Calculations with PBEsol in VASP gave the maximum zone-centre phonon frequency without LO shift and elastic constant C11 shown here. The set covers 12 crystals that contain rubidium. The mean atomic mass was not computed in these runs. It is set by the composition. Not every crystal here is known to be makeable. Some exist only on paper. These calculations do not settle that question.

| crystal | structure | max. phonon at Γ, no LO shift (cm⁻¹) | mean atomic mass (u) | C11 (GPa) |
|---|---|---|---|---|
| RbLiO | P4/nmm | 563.17 | 36.14 | 77.91 |
| Rb2KVO8 | I-42m | 958.50 | 32.41 | 76.86 |
| Rb2MoO4 | spinel | 882.15 | 47.27 | 76.22 |
| RbAgS | P4/nmm | 220.55 | 75.13 | 58.53 |
| Rb2AgBiCl6 | Fm-3m | 281.92 | 70.05 | 50.66 |
| CsRbH2 | P4/mmm | 716.08 | 55.10 | 48.79 |
| RbSr2AsBr2 | P-6m2 | 179.35 | 82.57 | 44.02 |
| Rb2GaInSe4 | I-42m | 247.73 | 83.92 | 39.79 |
| Rb2Li2Br2O | I4/mmm | 422.67 | 51.52 | 36.12 |
| Rb2PtCl4 | P4/mmm | 332.40 | 72.55 | 24.14 |
| Cs2RbI3 | I4/mmm | 70.12 | 122.00 | 16.38 |
| Rb2PtGe2 | P-3m1 | 395.16 | 102.26 | 14.50 |

In most cases, where the mean atomic mass is higher, the elastic constant C11 is lower. RbAgS goes against this. Its mean atomic mass is higher than that of Rb2Li2Br2O (75.13 u against 51.52 u). Yet its elastic constant C11 is higher (58.53 GPa against 36.12 GPa). The elastic constant C11 is highest for RbLiO and lowest for Rb2PtGe2. The two values are 77.91 GPa and 14.50 GPa.